We calculated the density and elastic constant C33 of 11 crystals that contain carbon with PBEsol, using GPAW. The results are listed below.

| crystal | density (g/cm³) | C33 (GPa) |
|---|---|---|
| Ti3MoC4 (I4/mmm) | 6.024 | 637 |
| WSiC2 (P3m1) | 8.484 | 494 |
| ScTaC2 (R-3m) | 9.067 | 454 |
| GeC3 (P-4m2) | 5.267 | 634 |
| Ti2CO (R-3m) | 5.234 | 414 |
| ZnSiCS (R3m) | 4.119 | 314 |
| Cu2CN2 (I4/mmm) | 4.641 | 235 |
| TaNbV2C4 (P4/mmm) | 8.757 | 706 |
| SiC (P6_3mc) | 3.199 | 545 |
| NaC (I4_1/acd) | 1.660 | 57 |
| KC (I4_1/acd) | 1.681 | 38 |

- Compared pair by pair, the crystal whose elastic constant C33 is higher usually has the higher density too.
- Ti3MoC4 and ScTaC2 go against this tendency. Ti3MoC4 has the higher elastic constant C33 (637 GPa against 454 GPa), yet its density is lower: 6.024 g/cm³ against 9.067 g/cm³.
- The same happens with SiC and Ti2CO: SiC has the higher elastic constant C33, 545 GPa versus 414 GPa, while its density, 3.199 g/cm³, is lower than that of Ti2CO, 5.234 g/cm³.
- TaNbV2C4 has the highest elastic constant C33 in the table, 706 GPa, and KC has the lowest elastic constant C33, 38 GPa.